All values in the table come from PBEsol calculations in Quantum ESPRESSO 7.5, and they cover the minimum direct gap, ionisation energy, electron affinity and mean nearest-neighbour distance of 10 films that contain hafnium.

```
crystal         crystal structure                    film  minimum direct gap (eV)  ionisation energy (eV)  electron affinity (eV)  mean nearest-neighbour distance (Å)
HfSiO4(110)              I4_1/amd                  11.6 Å                     4.60                     7.9                     3.3                               1.7161
HfTiO4(010)              P2_12_12                   5.1 Å                     3.04                     6.7                     3.7                               1.8576
HfMoO5(100)                Pmn2_1                   9.6 Å                     1.68                     7.0                     5.5                               1.8587
Hf2N2O(001)                  C2/c                   4.8 Å                     0.92                     2.7                     2.2                               1.9737
HfO2(001)                       –  8 Å, Hf at the surface                     3.25                     5.2                     2.0                               1.9926
ZrHfO4(001)                P2_1/c                   8.0 Å                     3.40                     6.4                     3.0                               2.0116
SrHfO3(001)                  Pnma                   5.7 Å                     3.29                     5.3                     2.0                               2.0612
BaHfAg2O4(010)               C2/m                   6.8 Å                     2.19                     4.8                     2.6                               2.0633
ZrHfC2(10-10)                R-3m                   3.8 Å                     0.49                     3.6                     3.2                               2.1608
Hf4P4C(100)                I4/mmm                   4.5 Å                     0.64                     4.4                     3.7                               2.3521
```

Crystals with a higher ionisation energy mostly have a smaller mean nearest-neighbour distance, though not in every case. Compare SrHfO3(001) with Hf2N2O(001). The ionisation energy of SrHfO3(001) is higher (5.3 eV against 2.7 eV), and still its mean nearest-neighbour distance of 2.0612 Å is larger than that of Hf2N2O(001), which is 1.9737 Å.